Each row is one of 6 crystals of space group P-3m1 that contain bismuth, and the columns give the volume per atom and entropy at 298 K. The numbers are calculated, using PBEsol as implemented in VASP 6.6.1.

```
crystal   volume per atom (Å³)  entropy at 298 K (J/(K·mol of atoms))
BaMg2Bi2                33.296                                     43
Ca3Bi2                  33.783                                     44
CaMg2Bi2                29.453                                     40
Bi2SO2                  18.196                                     33
Sr2CaBi2                37.497                                     49
Mg3Bi2                  27.547                                     42
```

In general, a larger volume per atom comes with a higher entropy at 298 K in this table, with some exceptions. CaMg2Bi2 and Mg3Bi2 go against the trend. CaMg2Bi2 has the larger volume per atom of the two (29.453 Å³ versus 27.547 Å³), but its entropy at 298 K of 40 J/(K·mol of atoms) is lower than the 42 J/(K·mol of atoms) we get for Mg3Bi2. A quick split helps here: the 3 crystals that contain calcium come to 44 J/(K·mol of atoms) in mean entropy at 298 K, the others to 39 J/(K·mol of atoms). The entropy at 298 K spans from 33 J/(K·mol of atoms) for Bi2SO2 up to 49 J/(K·mol of atoms) for Sr2CaBi2.